The table lists density, maximum zone-centre phonon frequency without LO shift and minimum direct gap for 6 crystals of three elements, calculated with LDA in CP2K 2026.2.

```
crystal	density (g/cm³)	max. phonon at Γ, no LO shift (cm⁻¹)	minimum direct gap (eV)
RbSnAs (P6_3mc)	4.9	219.2	0.4
YAlN2 (P4/mmm)	5.1	630.2	0.7
MoSeS (P-6m2)	6.3	463.8	0.9
SiGeS4 (P-4m2)	3.1	631.7	1.4
Ca2PBr (P-6m2)	2.6	248.8	1.5
La2SO2 (P-3m1)	6.0	415.9	3.4
```

The density is highest for MoSeS, at 6.3 g/cm³, and lowest for Ca2PBr, at 2.6 g/cm³. In this table the density and the maximum zone-centre phonon frequency without LO shift show no clear relation.